## Electron affinity, mean nearest-neighbour distance and surface energy for a set of films that contain beryllium

The table lists the electron affinity, mean nearest-neighbour distance and surface energy of 14 films that contain beryllium, calculated with r2SCAN in VASP.

| crystal | crystal structure | film | electron affinity (eV) | mean nearest-neighbour distance (Å) | surface energy (J/m²) |
|---|---|---|---|---|---|
| BeO(001) | P4_2/mnm | 5.4 Å | 1.288 | 1.55 | 1.9 |
| Zn2BeS3(11-20) | P3m1 | 7.3 Å | 2.914 | 2.17 | 0.5 |
| Zn2BeSeS2(11-20) | P3m1 | 3.7 Å | 2.751 | 2.16 | 0.3 |
| MgBeSe2(11-20) | P3m1 | 5.8 Å | 2.803 | 2.27 | 0.4 |
| Zn2BeTeS2(010) | Imm2 | 7.8 Å | 3.119 | 2.27 | 0.5 |
| BeF2(0001) | P3_121 | 5.2 Å | 1.845 | 1.47 | 0.9 |
| MgBeHgS3(11-20) | P3m1 | 3.9 Å | 3.310 | 2.20 | 0.2 |
| BeS(10-10) | wurtzite | 17.7 Å | 2.629 | 2.07 | 0.6 |
| BeSiAs2(110) | I-42d | 7.5 Å | 4.742 | 2.25 | 1.0 |
| ZnBeCdSe3(11-20) | P3m1 | 7.9 Å | 3.632 | 2.34 | 0.3 |
| MgBe2As2(11-20) | P-3m1 | 3.8 Å | 3.314 | 2.29 | 0.6 |
| CaBe2As2(11-20) | P-3m1 | 5.8 Å | 3.229 | 2.37 | 0.8 |
| ZnBeHgTe3(010) | Cm | 4.3 Å | 3.407 | 2.47 | 0.2 |
| BeSe(110) | zinc blende | 9.1 Å | 3.539 | 2.19 | 0.6 |

The electron affinity is largest for BeSiAs2(110), at 4.742 eV, and smallest for BeO(001), at 1.288 eV. Crystals with a larger electron affinity mostly have a larger mean nearest-neighbour distance as well.

BeSiAs2(110) goes against this: its electron affinity is larger than that of CaBe2As2(11-20) (4.742 eV against 3.229 eV), yet its mean nearest-neighbour distance is smaller (2.25 Å against 2.37 Å). A further exception concerns BeSe(110) and MgBeSe2(11-20). Although the electron affinity of BeSe(110) is larger (3.539 eV against 2.803 eV), its mean nearest-neighbour distance is smaller (2.19 Å against 2.27 Å). The 3 crystals that contain arsenic have a mean electron affinity of 3.762 eV, the others one of 2.840 eV.